A table of ionisation energy and band gap for films with (10-10) faces

Here are the ionisation energy and band gap I calculated for 8 films with (10-10) faces, using rSCAN as implemented in GPAW. I should add that the structures used here had already been relaxed with PBEsol.

```
crystal           crystal structure                    film  ionisation energy (eV)  band gap (eV)
Ge(10-10)                  P6_3/mmc         6.9 Å, H-capped                    4.67          1.167
GaInCu2O4(10-10)              P-3m1                  13.6 Å                    5.11          0.605
BP(10-10)                  wurtzite                  11.0 Å                    5.21          0.699
GaP(10-10)                        –  10 Å, P at the surface                    5.55          1.668
GaAs(10-10)                wurtzite                   3.5 Å                    5.57          2.060
Sc2GaInO6(10-10)              P-3m1                  11.7 Å                    5.67          2.480
AlP(10-10)                 wurtzite                  16.7 Å                    6.01          2.132
LiGaS2(10-10)                 P-3m1                  18.3 Å                    6.67          1.703
```

The largest band gap belongs to Sc2GaInO6(10-10) and the smallest band gap belongs to GaInCu2O4(10-10), with values of 2.480 eV and 0.605 eV. The band gap and the ionisation energy broadly go together here, so that a larger band gap usually comes with a higher ionisation energy. Not every pair fits, though. Sc2GaInO6(10-10) has a band gap of 2.480 eV and LiGaS2(10-10) one of 1.703 eV, so Sc2GaInO6(10-10) is the one with the larger band gap, and still its ionisation energy of 5.67 eV is lower than the 6.67 eV of LiGaS2(10-10).